The table lists the minimum direct gap and density of 11 crystals of two elements, calculated with r2SCAN+D3(BJ) in GPAW 26.7.0.

| crystal | structure | minimum direct gap (eV) | density (g/cm³) |
|---|---|---|---|
| MoO3 | Ama2 | 3.60 | 3.98 |
| Rb2Se | antifluorite | 2.57 | 3.26 |
| WS2 | R3m | 1.98 | 7.66 |
| ZnSe | P4/nmm | 2.07 | 5.48 |
| Li2Te | antifluorite | 3.91 | 3.48 |
| RbBr | rock salt | 4.96 | 3.40 |
| K2Te | antifluorite | 2.73 | 2.58 |
| MgCl2 | CdI2 type | 6.42 | 2.41 |
| TiCl4 | P2/c | 2.76 | 2.59 |
| H2O | P4_2nm | 6.53 | 1.63 |
| In2S3 | R-3m | 1.40 | 4.86 |

The density is highest for WS2, with 7.66 g/cm³, and lowest for H2O, with 1.63 g/cm³. In most pairs of crystals, the one whose minimum direct gap is larger has the lower density. Take MoO3 and Rb2Se. The minimum direct gap of MoO3 is larger, 3.60 eV against 2.57 eV, but its density, 3.98 g/cm³, is higher than that of Rb2Se, 3.26 g/cm³.